Computed mean nearest-neighbour distance and energy above the bulk, sheets that contain hafnium

The table lists the mean nearest-neighbour distance and energy above the bulk of 9 sheets that contain hafnium, calculated with PET-OMat-S+D3(BJ) in UPET.

```
crystal            form  mean nearest-neighbour distance (Å)  energy above the bulk (J/m²)
HfS3           2 layers                               2.3280                          0.39
ZrHfTeO3   single layer                               2.1723                          0.46
HfSn2Se5S  single layer                               2.6630                          0.35
HfSn2S6    single layer                               2.5700                          0.33
Hf2Se3S        3 layers                               2.6111                          0.43
HfNCl      single layer                               2.2801                          0.25
Zr3HfS8    single layer                               2.5502                          0.41
Hf2BrN2Cl      2 layers                               2.3441                          0.31
ZrHf2SeS5      2 layers                               2.5510                          0.43
```

Across these crystals, the energy above the bulk varies without a clear dependence on the mean nearest-neighbour distance.